Density of states near the Fermi level and Fermi velocity of crystals that contain ruthenium

Below are density of states near the Fermi level and Fermi velocity of 13 crystals that contain ruthenium. They come from PBE calculations run in FLEUR MaX-R8.1. Structure relaxation was done separately, with PBEsol.

| crystal | structure | DOS within 0.2 eV of the Fermi level (states/eV per atom) | mean Fermi velocity (×10⁵ m/s) |
|---|---|---|---|
| TaRuWMo | F-43m | 0.76 | 4.01 |
| InRu2W | Heusler | 1.19 | 2.14 |
| AlGaRu2 | Heusler | 0.82 | 5.05 |
| CuRu | WC type | 1.23 | 3.70 |
| Al2NiRu | P4/mmm | 0.35 | 5.30 |
| AlCuRu | I4mm | 0.98 | 2.95 |
| CuPtIrRu | P3m1 | 1.00 | 4.13 |
| Co2NiRu | P3m1 | 1.16 | 2.83 |
| CoRu3 | Immm | 1.38 | 2.79 |
| Ta2PtRu | I4/mmm | 0.66 | 5.73 |
| TiNiRuW | F-43m | 1.09 | 2.22 |
| TaAlRu2 | P4/mmm | 0.23 | 4.91 |
| CoRu | Cmmm | 1.53 | 3.42 |

Crystals with a higher Fermi velocity mostly have a lower density of states near the Fermi level. CoRu and TiNiRuW go against the tendency. The Fermi velocity is higher for CoRu, at 3.42 ×10⁵ m/s against 2.22 ×10⁵ m/s. Its density of states near the Fermi level is still higher, at 1.53 states/eV per atom against 1.09 states/eV per atom.

CuRu likewise runs against the tendency when compared with AlCuRu. The Fermi velocity of CuRu is 3.70 ×10⁵ m/s, which is higher than the 2.95 ×10⁵ m/s of AlCuRu. Its density of states near the Fermi level, however, is 1.23 states/eV per atom and thus higher than 0.98 states/eV per atom. Averaged over the 3 crystals that contain tantalum, the Fermi velocity is 4.88 ×10⁵ m/s. The remaining crystals give 3.45 ×10⁵ m/s. Calculations of this kind do not show whether all of these crystals can be made. Some exist only on paper.